The table below lists the band gaps of 6 crystals of space group I4/m that contain tellurium, as calculated with HSE06@PBE in GPAW 26.7.0. All structures entered the calculations in the form obtained from an earlier relaxation with PBE. It should be kept in mind that the mean atomic mass follows from the formula alone and is not a computed result.

\begin{tabular}{lrr}
\hline
crystal & mean atomic mass (u) & band gap (eV) \\
\hline
In2Te5 & 123.95 & 1.637 \\
Ga2Te5 & 111.06 & 1.477 \\
Tl2Te5 & 149.54 & 0.596 \\
Sr2PtTeO6 & 59.39 & 0.419 \\
Ba2CaTeO6 & 53.83 & 4.769 \\
B2Te5 & 94.23 & 1.268 \\
\hline
\end{tabular}

- Of the crystals in the table, Ba2CaTeO6 has the largest band gap, at 4.769 eV, and Sr2PtTeO6 the smallest, at 0.419 eV.
- No consistent connection between the mean atomic mass and the band gap can be discerned in these data.
- As one element descends its group in the series Ga2Te5 1.477 eV, In2Te5 1.637 eV, Tl2Te5 0.596 eV, the band gap shows no consistent rise or fall.